Computed densities of states near the Fermi level for crystals that contain tin

Listed here are densities of states near the Fermi level for 17 crystals that contain tin. The values were obtained from calculations with r2SCAN+SOC in VASP. The calculations were performed on structures relaxed in advance with r2SCAN. The mean atomic mass was obtained from the formula, not from the calculations.

| crystal | structure | mean atomic mass (u) | DOS within 0.2 eV of the Fermi level (states/eV per atom) |
|---|---|---|---|
| TiSnH6 | Fm-3m | 22 | 0.80 |
| BaAl2SnO6 | P4/mmm | 41 | 0.13 |
| Ti2SnC | P6_3/mmc | 57 | 0.44 |
| SnGeSiC | Cm | 58 | 0.26 |
| Mn3Sn | Cu3Au type | 71 | 1.06 |
| MnCo2Sn | Heusler | 73 | 0.45 |
| Ge3Sn | P-4m2 | 84 | 0.03 |
| FeSn | P6/mmm | 87 | 0.48 |
| CuAgSn | I4mm | 97 | 0.28 |
| ScSn3 | P6_3/mmc | 100 | 0.59 |
| Sn7C | Amm2 | 105 | 0.23 |
| Fe2PtSn | F-43m | 106 | 0.42 |
| SnSb | P6/mmm | 120 | 0.49 |
| IrSn4 | Ccce | 133 | 0.38 |
| In4Au3Sn2 | P-3m1 | 143 | 0.31 |
| GeSnPb2 | P3m1 | 151 | 0.30 |
| SnPb3 | P-4m2 | 185 | 0.15 |

No clear relation between the density of states near the Fermi level and the mean atomic mass is seen in this table. The 3 crystals that contain germanium have a mean density of states near the Fermi level of 0.20 states/eV per atom, against 0.44 states/eV per atom for the remaining crystals.